Crystals that contain aluminium, calculated maximum zone-centre phonon frequency without LO shift and Young's modulus

For 17 crystals that contain aluminium, the maximum zone-centre phonon frequency without LO shift and Young's modulus were calculated with PET-MAD-S 1.6. The calculations were run in UPET, and the results are collected in the table. No calculation is needed for the mean atomic mass, which is given by the formula.

```
crystal      structure  max. phonon at Γ, no LO shift (cm⁻¹)  mean atomic mass (u)  Young's modulus (GPa)
Al2Ga4As3N3       P3m1                                752.78                  50.0                  139.3
AlWSe4            C2/m                                357.18                  87.8                   94.8
ScAl2GaN4          R3m                                791.28                  28.1                  390.6
AlInSbAs          Pmm2                                326.80                  84.6                   67.5
Al2Cu2TeS3          C2                                419.36                  50.6                   81.8
Y3Sc3AlN7           Cm                                645.30                  37.6                  286.7
AlRh7            Fm-3m                                275.61                  93.4                  338.8
Al2B4AsP5         Pmm2                                754.81                  27.2                  215.8
Al8As5P3            Cm                                449.99                  42.7                  106.0
Sc4AlGa3N8         P-4                                714.15                  33.0                  166.3
Al4CuMo         I4/mmm                                379.59                  44.6                  134.5
CaAlAs            P3m1                                303.24                  47.3                   77.1
Al3Te4           Fd-3m                                309.71                  84.5                   60.8
NbAlC              R3m                                623.42                  44.0                  223.2
Al3Ga3AsP5        Pmm2                                452.19                  43.3                  116.2
AlIn5As6         P-4m2                                350.37                  87.6                   69.1
AlB2PN2          I-4m2                                946.53                  17.9                  382.1
```

For ScAl2GaN4, a Young's modulus of 390.6 GPa is calculated, which is the highest in the table. The lowest Young's modulus is that of Al3Te4, 60.8 GPa. In general, the maximum zone-centre phonon frequency without LO shift is higher where the Young's modulus is higher.

AlRh7 and Al8As5P3 go against this. Although the Young's modulus of AlRh7 (338.8 GPa) is higher than that of Al8As5P3 (106.0 GPa), a lower maximum zone-centre phonon frequency without LO shift is obtained for AlRh7: 275.61 cm⁻¹ against 449.99 cm⁻¹. The 5 crystals that contain nitrogen have a mean Young's modulus of 273.0 GPa, the others one of 132.1 GPa.